Calculations were carried out with MACE 0.3.16 at the MACE-MPA-0 level for 11 crystals of space group Cmmm that contain silicon. The density and volume per atom obtained are listed below. Unlike the other quantities, the mean atomic mass follows from the composition alone and was not obtained from the calculations.

```
crystal     density (g/cm³)  mean atomic mass (u)  volume per atom (Å³)
TiSiGe2O8              5.11                 29.10                   9.5
HfSiGe2O8              6.69                 39.99                   9.9
ZrSiGe2O8              5.38                 32.71                  10.1
CoMoSi4                5.81                 44.54                  12.7
Co3NiSi8               4.88                 38.35                  13.0
VWSi4                  7.30                 57.85                  13.2
NbW3Si8                8.79                 72.43                  13.7
TaW3Si8                9.66                 79.76                  13.7
NbWSi4                 7.75                 64.85                  13.9
CoIr2RuSi8             7.16                 64.09                  14.9
TiNbSi2                5.39                 49.24                  15.2
```

A larger volume per atom is, in most cases, accompanied by a higher mean atomic mass. TiNbSi2 goes against this: its volume per atom is larger than that of NbW3Si8 (15.2 Å³ against 13.7 Å³), yet its mean atomic mass is lower (49.24 u against 72.43 u). The largest volume per atom in the table is found for TiNbSi2 (15.2 Å³), and the smallest for TiSiGe2O8 (9.5 Å³).